The table lists the maximum atomic spin moment and maximum shift of a host atom of 7 point defects in crystals that contain tungsten, calculated with PBEsol in VASP.

| crystal | crystal structure | defect | max. spin moment of an atom (μB) | max. shift of a host atom (Å) |
|---|---|---|---|---|
| Al5NiW2 | P4/mmm | Al vacancy (next to 6 Al, 2 Ni and 4 W), cell of 31 atoms | 0.0 | 0.136 |
| MgZnW2O8 | P2 | Zn-on-W antisite (site 1 of 2), cell of 24 atoms | 0.7 | 0.144 |
| ZnCdW2O8 | P2 | W vacancy (6-fold site), cell of 23 atoms | 1.0 | 0.425 |
| CrWO4 | P-42_1m | Li interstitial, cell of 25 atoms | 1.6 | 0.151 |
| Ba2CoWO6 | Fm-3m | Co interstitial, cell of 31 atoms | 2.4 | 0.447 |
| FeCo2WSb2 | Pmma | Sb vacancy (next to 5 Co, 4 Fe and 2 W), cell of 23 atoms | 2.4 | 1.119 |
| MnWO4 | P2/c | W vacancy, cell of 23 atoms | 3.5 | 0.343 |

Where the maximum atomic spin moment was larger, the maximum shift of a host atom was usually larger too. Against this, the W vacancy in MnWO4 had a larger maximum atomic spin moment than the Co interstitial in Ba2CoWO6 (3.5 μB and 2.4 μB), while its maximum shift of a host atom was smaller (0.343 Å and 0.447 Å). Across the table, the maximum shift of a host atom ranged from 0.136 Å for the Al vacancy in Al5NiW2 to 1.119 Å for the Sb vacancy in FeCo2WSb2.